The table below lists the elastic constant C12, elastic constant C11 and Debye temperature of 10 crystals of three elements, all calculated with EAM in LAMMPS 22 Jul 2025.

| crystal | C12 (GPa) | C11 (GPa) | elastic Debye temperature (K) |
|---|---|---|---|
| Ta2Co9W (R3m) | 225.65 | 285.26 | 289.9 |
| FeCoPt2 (I-4m2) | 210.67 | 284.62 | 270.5 |
| CoNi2Pd (I-4m2) | 143.04 | 198.23 | 352.8 |
| FeNiPd2 (P4/mmm) | 141.65 | 210.68 | 314.5 |
| TiFe2Mo (P4/mmm) | 134.88 | 240.73 | 434.8 |
| FeNi2Pd (P4/mmm) | 132.25 | 182.23 | 340.6 |
| CoNi2Pt (P4mm) | 120.89 | 284.01 | 316.7 |
| Co5CuAg6 (P3m1) | 118.61 | 205.77 | 298.4 |
| Fe2Co3Ag3 (P4mm) | 93.50 | 195.50 | 321.5 |
| AlNiCu3 (R3m) | 62.74 | 136.22 | 287.2 |

There is a general tendency for the elastic constant C12 to be higher where the elastic constant C11 is higher. A counterexample is CoNi2Pt, whose elastic constant C11 (284.01 GPa) is higher than that of CoNi2Pd (198.23 GPa) but whose elastic constant C12 (120.89 GPa) is lower than the value for CoNi2Pd (143.04 GPa). Although the elastic constant C11 is almost identical for FeCoPt2 (284.62 GPa) and CoNi2Pt (284.01 GPa), the elastic constant C12 is 210.67 GPa for the former and 120.89 GPa for the latter.